Values of band gap, effective electron mass and effective hole mass for 8 crystals of three elements. They were calculated in FLEUR with LDA (VWN). The calculations use structures relaxed beforehand with LDA.

| crystal | structure | band gap (eV) | electron mass (mₑ) | hole mass (mₑ) |
|---|---|---|---|---|
| AlIn3P4 | P-43m | 1.2 | 0.109 | 0.222 |
| AlGa3P4 | P-43m | 1.4 | 0.311 | 0.243 |
| MgZn2Se3 | P3m1 | 1.4 | 0.111 | 0.265 |
| AlGa2N3 | P3m1 | 2.5 | 0.221 | 0.495 |
| BaHI | P4/nmm | 2.2 | 0.449 | 0.658 |
| MgZnO2 | P4/mmm | 1.8 | 0.254 | 0.733 |
| NbAlO4 | Cmmm | 1.4 | 0.848 | 1.572 |
| TiSiO4 | Cmmm | 1.0 | 0.825 | 1.739 |

The largest effective electron mass is that of NbAlO4, at 0.848 mₑ. The smallest effective electron mass is that of AlIn3P4, at 0.109 mₑ. Effective hole mass and effective electron mass tend to rise together. Where the effective hole mass is larger, the effective electron mass is mostly larger. Compare AlGa2N3 with AlGa3P4. AlGa2N3 has the larger effective hole mass (0.495 mₑ against 0.243 mₑ), but its effective electron mass is smaller (0.221 mₑ against 0.311 mₑ). Split the table by whether the crystals contain oxygen. The 3 that do have a mean effective electron mass of 0.642 mₑ. The others average 0.240 mₑ.